Listed below are maximum atomic spin moment and gap between filled and empty levels for 6 aluminium-doped crystals. None of the values is measured, since all come from LAK calculations in VASP. The geometries used here come from an earlier relaxation with r2SCAN.

| crystal | crystal structure | defect | max. spin moment of an atom (μB) | gap between filled and empty levels (eV) |
|---|---|---|---|---|
| LiTaO3 | R3c | Al-doped, cell of 40 atoms | 0.524 | 0.81 |
| Li2SiO3 | Cmc2_1 | Al-doped, cell of 36 atoms | 0.373 | 0.37 |
| Si3GeO8 | C2 | Al-doped, cell of 24 atoms | 0.171 | 0.09 |
| SnS2 | I-42d | Al-doped, cell of 30 atoms | 0.100 | 0.00 |
| Si3Ge3N8 | C2 | Al-doped, cell of 28 atoms | 0.102 | 0.00 |
| TiSiO4 | F-43m | Al-doped, cell of 24 atoms | 0.125 | 0.00 |

Of the crystals listed, Al-doped LiTaO3 has the largest maximum atomic spin moment, at 0.524 μB. The smallest maximum atomic spin moment belongs to Al-doped SnS2, at 0.100 μB. Crystals with a larger gap between filled and empty levels tend to have a larger maximum atomic spin moment.